Below are the mean nearest-neighbour distance and minimum direct gap of 9 crystals that contain selenium. They were calculated with rev-vdW-DF2. The program was CP2K 2026.2. The formula of each crystal gives its mean atomic mass. No calculation is involved in that value.

| crystal | structure | mean atomic mass (u) | mean nearest-neighbour distance (Å) | minimum direct gap (eV) |
|---|---|---|---|---|
| P2Se5 | Fdd2 | 65.26 | 2.21 | 0.3 |
| TiPtSe2S2 | P2/m | 77.50 | 2.47 | 0.4 |
| WTeSe | P-6m2 | 130.14 | 2.64 | 0.5 |
| WSe3 | P4/ncc | 105.19 | 2.37 | 0.5 |
| HfPtSe4 | P2/m | 114.91 | 2.59 | 0.5 |
| Sn5Se7S3 | Cm | 82.84 | 2.70 | 0.5 |
| SnSeS | Cm | 76.58 | 2.68 | 0.7 |
| W2Mo2Te7Se | Pm | 127.65 | 2.71 | 0.8 |
| BaSe3 | P-42_1m | 93.56 | 2.68 | 1.0 |

The table shows a tendency. The mean nearest-neighbour distance mostly grows with the minimum direct gap. Compare SnSeS with Sn5Se7S3. The minimum direct gap is larger for SnSeS (0.7 eV against 0.5 eV). The mean nearest-neighbour distance is smaller for SnSeS (2.68 Å against 2.70 Å). This runs against the tendency. The minimum direct gap ranges from 0.3 eV for P2Se5 to 1.0 eV for BaSe3.